The table lists the outward shift of the neighbours and maximum shift of a host atom of 9 aluminium vacancies, all calculated with PBEsol in the unnamed plane-wave code.

```
crystal     crystal structure                                      defect  mean outward shift of neighbours (Å)  max. shift of a host atom (Å)
Ga3AlN4                  P3m1                Al vacancy, cell of 31 atoms                                  0.23                           0.25
TiAl3O6                    R3  Al vacancy (site 1 of 3), cell of 39 atoms                                  0.17                           0.32
SrAl2             cubic Laves                Al vacancy, cell of 47 atoms                                  0.09                           0.12
Ti6AlSiC4               P-6m2                Al vacancy, cell of 47 atoms                                  0.00                           0.03
Ti5AlSb2               I4/mcm                Al vacancy, cell of 31 atoms                                 -0.03                           0.07
AlCoCu2                  R-3m                Al vacancy, cell of 35 atoms                                 -0.03                           0.06
AlP               zinc blende                Al vacancy, cell of 53 atoms                                 -0.06                           0.06
ThAl2                  P6/mmm                Al vacancy, cell of 35 atoms                                 -0.16                           0.16
Al2GaB2As5               Imm2  Al vacancy (site 2 of 2), cell of 49 atoms                                 -0.31                           0.42
```

There is no clear pattern between maximum shift of a host atom and outward shift of the neighbours across these crystals.